The table holds calculated band gaps. It covers 9 crystals that contain aluminium. The calculations used B3LYP in VASP. A relaxation with PBE preceded these calculations. Mean atomic mass comes from the chemical formula alone, not from the calculations.

```
crystal	structure	mean atomic mass (u)	band gap (eV)
Al2BSb2As	P3m1	64	1.24
ScAl2BiO6	R3	40	4.62
Sc2AlInO6	R3	33	5.57
AlN	wurtzite	20	6.01
ScAlCu2O4	P-3m1	33	3.76
ScAlO3	R3c	24	6.81
AlGa3SbP3	R3m	56	0.86
ScAlCu2O4	P2/m	33	3.91
AlGaIn2N4	P-42m	48	2.21
```

The band gap ranges from 0.86 eV for AlGa3SbP3 to 6.81 eV for ScAlO3. In most cases a higher mean atomic mass goes with a smaller band gap. This is a tendency, not a law. An exception: ScAl2BiO6 has a higher mean atomic mass than ScAlCu2O4 (P-3m1) (40 u against 33 u). Its band gap is larger all the same (4.62 eV against 3.76 eV). Of the crystals listed, 5 contain oxygen. Mean band gap: 4.93 eV. Mean for the remainder: 2.58 eV.